### Electron affinity, surface energy, ionisation energy and maximum atomic spin moment of films that contain nickel

Below are 11 films that contain nickel with their electron affinity, surface energy, ionisation energy and maximum atomic spin moment. We computed them with PBEsol, using VASP.

```
crystal          crystal structure    film  electron affinity (eV)  surface energy (J/m²)  ionisation energy (eV)  max. spin moment of an atom (μB)
NiP2O6(11-20)                P-31m   9.0 Å                   6.041                  1.321                     7.0                               1.6
Cs2NiO2(110)                I4/mmm   6.2 Å                   2.402                  0.143                     3.5                               1.2
SrNiO2(001)                   Cmcm   7.4 Å                   3.207                  1.025                     3.4                               1.2
Na2LiNi3O6(001)                P-1   6.2 Å                   3.396                  0.492                     3.5                               0.7
BaNiF4(010)                 Cmc2_1   7.2 Å                   5.195                  0.295                     5.9                               1.7
BaY2NiO5(100)                 Immm   3.7 Å                   2.603                  1.054                     3.6                               1.4
LiNiO2(100)                   C2/m   4.7 Å                   6.481                  0.901                     6.7                               0.6
NiWO4(010)                    P2/c  11.2 Å                   6.896                  1.212                     7.2                               1.5
MgNiO2(11-20)                 R-3m   4.5 Å                   3.932                  1.893                     4.0                               1.1
NaNiO2(100)                   C2/m   5.0 Å                   6.232                  0.823                     6.5                               0.6
KMgNiIO6(11-20)               P312  10.4 Å                   5.131                  0.560                     5.6                               0.7
```

A larger electron affinity tends to go with a higher ionisation energy. SrNiO2(001) and Cs2NiO2(110) break the trend. With 3.207 eV, the electron affinity of SrNiO2(001) is larger than the 2.402 eV of Cs2NiO2(110). The ionisation energy of SrNiO2(001) is lower, though: 3.4 eV against 3.5 eV.